Crystals that contain sulfur, minimum direct gaps

I calculated the minimum direct gaps of 12 crystals that contain sulfur with G0W0@LDA, using ABINIT 10.8.3, and collected the results in the table below. All structures come from an earlier relaxation with PBE, and I used them as they were. The mean atomic mass follows from the chemical formula alone, so it is not a computed result.

```
crystal,structure,mean atomic mass (u),minimum direct gap (eV)
BaS,NiAs type,84.7,3.8
Li2S,antifluorite,15.3,6.0
SrS,rock salt,59.8,4.7
BeS,zinc blende,20.5,7.2
ZnS,zinc blende,48.7,3.2
Rb2S,antifluorite,67.7,3.9
Ag3SI,R3,96.5,1.3
BaS,CsCl type,84.7,2.9
Ag3SI,Pm-3m,96.5,1.8
Zn2SeS,P-4m2,60.4,2.3
SnS2,I-42d,60.9,3.0
BaS,zinc blende,84.7,4.7
```

I see a tendency for crystals with a larger minimum direct gap to have a lower mean atomic mass, with some exceptions. BaS (NiAs type) has a larger minimum direct gap than Zn2SeS (3.8 eV against 2.3 eV), yet its mean atomic mass is higher (84.7 u against 60.4 u). In this table BeS reaches the largest minimum direct gap, 7.2 eV, while Ag3SI (R3) has the smallest minimum direct gap, 1.3 eV.